# Crystals that contain zirconium: volume per atom and maximum zone-centre phonon frequency without LO shift

For 20 crystals that contain zirconium we ran SevenNet-0 calculations in SevenNet. The table shows the resulting volume per atom and maximum zone-centre phonon frequency without LO shift.

```
crystal      structure  volume per atom (Å³)  max. phonon at Γ, no LO shift (cm⁻¹)
ZrHfGeO6          P3m1                10.580                                   591
Zr4TiC2N3       I4/mmm                12.101                                   591
ZrSiGe2O6         Pmm2                12.604                                  1001
SrCaZrRuO6        Pmmm                13.508                                   771
ZrHfNb2O8           Cm                13.737                                   673
MgZr2O5           Cmcm                13.937                                   678
CaZr2PbO6         Amm2                14.531                                   742
Sr2ZrPbO6         I4/m                14.853                                   706
Zr2GaTlO6         Amm2                15.024                                   840
Ba2SrZr3O9        Cmmm                15.197                                   768
ZrPbN2            R-3m                15.229                                   516
ZrTaSi4           C2/m                15.869                                   386
Zr2TiWSi4           Pm                16.120                                   382
Zr2TaWSi4           Pm                16.207                                   394
Zr4Pt3RuSi4         Pm                16.549                                   337
Zr2V2WMo          C2/m                17.650                                   190
Zr3Au            Pm-3n                21.158                                   148
Zr2Au           I4/mmm                21.443                                   191
ZrSi4Ge5          Imm2                23.064                                   404
Zr3Hf            P-6m2                23.234                                   101
```

On the whole, a higher maximum zone-centre phonon frequency without LO shift goes with a smaller volume per atom in this table. Expect some exceptions. The tendency does not hold for Zr2GaTlO6 and ZrHfGeO6. The maximum zone-centre phonon frequency without LO shift of Zr2GaTlO6 is 840 cm⁻¹ and that of ZrHfGeO6 is 591 cm⁻¹, but the volume per atom of Zr2GaTlO6 (15.024 Å³) is larger than that of ZrHfGeO6 (10.580 Å³). Likewise, Ba2SrZr3O9 and Zr4TiC2N3 do not follow the pattern. Although the maximum zone-centre phonon frequency without LO shift of Ba2SrZr3O9 (768 cm⁻¹) is higher than that of Zr4TiC2N3 (591 cm⁻¹), the volume per atom of Ba2SrZr3O9 (15.197 Å³) is larger than that of Zr4TiC2N3 (12.101 Å³). Averaged over the 9 crystals that contain oxygen, the volume per atom is 13.775 Å³, compared with 18.057 Å³ for the rest. Keep in mind that not every crystal listed here has necessarily been made. Some are known only from calculations, and these calculations cannot show whether they can be made.